**Band gaps of selected crystals of space group Cm**

For 11 crystals of space group Cm I calculated band gaps with PBEsol. The runs were done in GPAW 26.7.0, and the results are in the table. Geometries come from an earlier relaxation with PBE. Mean atomic mass is fixed by composition and is listed for reference, not as a result.

```
crystal       band gap (eV)  mean atomic mass (u)
Zn3Cd5Se8              0.48                 86.87
AlGaIn3As3N2           0.00                 69.39
YAl3Ga2N6              2.29                 32.78
In4AsP3                0.16                 78.39
Ga2In2AsN3             0.00                 60.75
Cd6SnTe6Se             0.00                116.98
Hf2Ta3WC6              0.00                 96.31
Ga2AsP                 0.72                 61.34
Zn3Be3Se2S4            2.71                 42.45
AlGa3As3N              0.19                 59.37
AlGa2As3               0.49                 65.20
```

Band gap and mean atomic mass run against each other here: a larger band gap mostly comes with a lower mean atomic mass. Zn3Cd5Se8 goes against this: its band gap is larger than that of Ga2In2AsN3 (0.48 eV against 0.00 eV), yet its mean atomic mass is higher (86.87 u against 60.75 u). Mean band gap: 0.26 eV for the 6 crystals that contain arsenic, 1.10 eV for the remaining ones.